# Calculated elastic constant C33 and basal-plane Drude plasma energy of crystals that contain copper

Below are 11 crystals that contain copper. For each one, unnamed-code calculations at the PBEsol level give the elastic constant C33 and basal-plane Drude plasma energy shown.

| crystal | structure | C33 (GPa) | basal-plane Drude plasma energy (eV) |
|---|---|---|---|
| Ti2GaCu | P4/mmm | 188.5 | 4.48 |
| Cu2AgPt | I-4m2 | 225.1 | 6.55 |
| NbCu2Pt | P4/mmm | 191.7 | 5.83 |
| Ta2CuRu | P4mm | 324.8 | 4.14 |
| CuAuPdSn2 | P3m1 | 190.3 | 6.50 |
| BaCuSn3 | I4mm | 90.4 | 5.44 |
| TaCuRhRu | P4mm | 420.4 | 4.15 |
| TaAlNiCu | P4mm | 235.6 | 6.64 |
| GaCuAg | P3m1 | 192.8 | 8.50 |
| BaAl3Cu | I4mm | 86.4 | 5.19 |
| Sc2GaCu | P4/mmm | 125.9 | 4.30 |

Of all entries, GaCuAg shows the highest basal-plane Drude plasma energy (8.50 eV) and Ta2CuRu the lowest (4.14 eV). The elastic constant C33 goes up and down with no clear dependence on the basal-plane Drude plasma energy.

Keep in mind that the calculations say nothing about whether each crystal can actually be made, and some exist only on paper.